## Calculated formation energy and mean nearest-neighbour distance for crystals of space group P3m1

Calculated data: formation energy and mean nearest-neighbour distance of 13 crystals of space group P3m1. Method: SevenNet-0. Program: SevenNet 0.13.0. Not every crystal here is known to be makeable. Some are only hypothetical.

```
crystal	formation energy (eV/atom)	mean nearest-neighbour distance (Å)
Al4Bi2SbP	-0.09	2.6066
InNiAu	-0.07	2.6719
HfWN	-0.76	2.2153
KLiSO	-0.99	2.1236
HfTa2CN2	-1.08	2.2023
Ga2InP3	-0.33	2.4091
Ga2InN3	-0.25	1.9872
TiSi3O8	-2.88	1.6356
AlInCo2Cu2	0.15	2.5517
Zr2TiPb3O9	-2.42	2.0924
Al2InSb2As	-0.20	2.6559
In2NiAgPd	-0.23	2.6668
Al4GaInN6	-0.98	1.9280
```

There is a tendency here. Crystals with a larger mean nearest-neighbour distance usually have a higher formation energy. An example that breaks the trend is HfTa2CN2, whose mean nearest-neighbour distance of 2.2023 Å is larger than the 1.9872 Å of Ga2InN3, but whose formation energy of −1.08 eV/atom is lower than the −0.25 eV/atom of Ga2InN3.

In2NiAgPd against AlInCo2Cu2 is likewise an exception. Mean nearest-neighbour distance: 2.6668 Å for In2NiAgPd, 2.5517 Å for AlInCo2Cu2. Formation energy: −0.23 eV/atom for In2NiAgPd, 0.15 eV/atom for AlInCo2Cu2. So In2NiAgPd has the larger mean nearest-neighbour distance but the lower formation energy. The mean nearest-neighbour distance of InNiAu is 2.6719 Å, the largest here. The mean nearest-neighbour distance of TiSi3O8 is 1.6356 Å, the smallest here.